# Crystals of two elements: calculated mean nearest-neighbour distance, elastic constant C44 and Fermi velocity

We have now completed AM05 calculations in SIESTA for 14 crystals of two elements, and the table below gives the resulting mean nearest-neighbour distance, elastic constant C44 and Fermi velocity for each of them.

```
crystal	mean nearest-neighbour distance (Å)	C44 (GPa)	mean Fermi velocity (×10⁵ m/s)
SrMg (CsCl type)	3.5776	21	5.0
SrTl (CsCl type)	3.5099	26	8.0
NaCd (CsCl type)	3.1884	21	10.4
YAu (CsCl type)	3.0598	45	6.2
NaZn (CsCl type)	3.0542	27	10.0
Ag3Au (Cu3Au type)	2.8830	59	11.1
LiCd (Fd-3m)	2.8629	39	10.4
PtSb (NiAs type)	2.7544	30	8.2
In2Ni (antifluorite)	2.6560	34	9.5
Cu3Au (Cu3Au type)	2.6249	94	8.9
TaGe (rock salt)	2.6033	27	6.0
Co3Au (Cu3Au type)	2.5729	137	3.3
NbC (rock salt)	2.2245	174	8.2
VN (rock salt)	2.0416	129	4.5
```

On the whole, crystals with a higher elastic constant C44 tend to have a smaller mean nearest-neighbour distance, although the trend is not without exceptions. This tendency does not hold everywhere. Ag3Au has a higher elastic constant C44 than TaGe (59 GPa against 27 GPa), yet its mean nearest-neighbour distance of 2.8830 Å is larger than the 2.6033 Å of TaGe.